# Calculated densities for crystals with the rock-salt structure

For 6 crystals with the rock-salt structure we calculated the densities with vdW-DF-cx in SIESTA, and the table collects those values. The mean atomic mass isn't something we calculated. It follows directly from the formula.

| crystal | mean atomic mass (u) | density (g/cm³) |
|---|---|---|
| LiCl | 21 | 2.1 |
| KF | 29 | 2.5 |
| KCl | 37 | 2.0 |
| CsH | 67 | 3.4 |
| KI | 83 | 3.1 |
| TlS | 118 | 8.1 |

Among these crystals, TlS has the highest density, 8.1 g/cm³, while KCl has the lowest, 2.0 g/cm³. If you sort by mean atomic mass, you'll see that the density mostly goes up along with it, so a higher mean atomic mass tends to come with a higher density. Not every crystal fits, though. KCl has a mean atomic mass of 37 u against 21 u for LiCl, but its density, at 2.0 g/cm³, is lower than the 2.1 g/cm³ of LiCl. Here the extra room wins. KCl has a volume per atom of 31.15 Å³ against 16.87 Å³ for LiCl, and that is why it ends up less dense despite its heavier atoms.